I calculated the density and lattice parameter a of 6 crystals of the Cu3Au type with RPBE in VASP and list the results in the table below. The mean atomic mass is taken from the formula of each crystal and does not come from the computations.

| crystal | mean atomic mass (u) | density (g/cm³) | a (Å) |
|---|---|---|---|
| SrBi3 | 178.64 | 8.73 | 5.14 |
| GdIn3 | 125.43 | 7.84 | 4.74 |
| In3As | 104.85 | 6.58 | 4.73 |
| Ga3Se | 72.03 | 5.33 | 4.48 |
| Os3Ge | 160.83 | 18.06 | 3.90 |
| AlNi3 | 50.77 | 7.23 | 3.60 |

In terms of density, Os3Ge (18.06 g/cm³) and Ga3Se (5.33 g/cm³) mark the two ends of the set. Crystals with a higher mean atomic mass tend to have a higher density as well. An exception is found for SrBi3 and Os3Ge: the mean atomic mass of SrBi3 is higher (178.64 u against 160.83 u), yet its density is lower (8.73 g/cm³ against 18.06 g/cm³). For SrBi3, the volume per atom is 34.0 Å³, compared with 14.8 Å³ for Os3Ge. As density is mean atomic mass over volume per atom, this larger volume explains why SrBi3 is the less dense crystal even though its atoms are heavier.